**The maximum zone-centre phonon frequency without LO shift and minimum optical phonon frequency of crystals of space group I4/mmm**

This table covers 10 crystals of space group I4/mmm. For each, the maximum zone-centre phonon frequency without LO shift and minimum optical phonon frequency were computed with PET-OMat-S. UPET was used.

```
crystal      max. phonon at Γ, no LO shift (cm⁻¹)  min. optical phonon at Γ (cm⁻¹)
YAl4N5                                      805.7                          -165.45
Al2Fe                                       458.9                           254.11
Zr2TaP3                                     358.0                            14.21
Mn2CoNi12Pd                                 290.0                           124.45
MnFe3Pd4                                    249.9                            63.55
Zr2Pb3Se7                                   237.1                           -88.20
AgRu3                                       216.0                           108.20
AgPdSn                                      176.9                            56.09
Au5Pd3                                      173.7                            59.86
Ge3Se2S                                     164.9                          -128.06
```

No clear tendency links the minimum optical phonon frequency to the maximum zone-centre phonon frequency without LO shift in these data. Of all entries, the minimum optical phonon frequency of Al2Fe is highest (254.11 cm⁻¹). That of YAl4N5 is lowest (-165.45 cm⁻¹). In the table, imaginary phonon frequencies are given as negative numbers. A negative entry indicates that the structure is not stable in this form.